### Calculated minimum direct gaps for crystals of space group Cmmm

For 12 crystals of space group Cmmm, minimum direct gaps were computed with r2SCAN, using VASP, and are collected below. For the structures, a prior PBE relaxation was used. The mean atomic mass is not a calculated result but follows directly from the formula.

```
crystal     minimum direct gap (eV)  mean atomic mass (u)
YAl3N4                          2.3                 28.23
YScAl2N4                        1.3                 30.48
NbGaO4                          2.0                 37.77
GeTeO4                          1.8                 44.04
TaSbO5                          0.6                 54.67
HfTeO4                          2.0                 61.68
La2LuTaO7                       3.5                 67.79
Ba2SrHf3O9                      4.4                 69.45
Ba2Cl2O                         3.5                 72.31
HfSn2Pb3O9                      3.1                 78.77
Ba2Br2O                         3.6                 90.09
Ba2I2O                          3.1                108.89
```

- Crystals with a higher mean atomic mass tend to have a larger minimum direct gap as well, though not in every case.
- An exception is TaSbO5 against YAl3N4. Its mean atomic mass is higher (54.67 u against 28.23 u), yet its minimum direct gap is smaller (0.6 eV against 2.3 eV).
- Range of minimum direct gap: from 0.6 eV for TaSbO5 up to 4.4 eV for Ba2SrHf3O9.